Calculated electron affinity, ionisation energy and mean nearest-neighbour distance of sheets that contain tungsten

Calculated electron affinity, ionisation energy and mean nearest-neighbour distance for 6 sheets that contain tungsten are given in the table. The calculations used PBEsol as implemented in SIESTA.

| crystal | electron affinity (eV) | ionisation energy (eV) | mean nearest-neighbour distance (Å) |
|---|---|---|---|
| WMoTe4 | 3.7 | 4.816 | 2.75 |
| WS2 | 3.8 | 5.763 | 2.41 |
| WMo2Se2S4 | 3.9 | 5.596 | 2.43 |
| WMo2Te2S4 | 3.7 | 5.091 | 2.46 |
| WSeS | 3.9 | 5.567 | 2.46 |
| WGeTe3 | 4.2 | 4.331 | 2.59 |

The mean nearest-neighbour distance and the ionisation energy broadly move in opposite directions. Crystals with a larger mean nearest-neighbour distance mostly have a lower ionisation energy. One departure from the trend: WMoTe4 has a larger mean nearest-neighbour distance than WGeTe3 (2.75 Å versus 2.59 Å), while its ionisation energy is higher (4.816 eV versus 4.331 eV). Of the crystals listed, WMoTe4 has the largest mean nearest-neighbour distance, at 2.75 Å, while WS2 has the smallest, at 2.41 Å.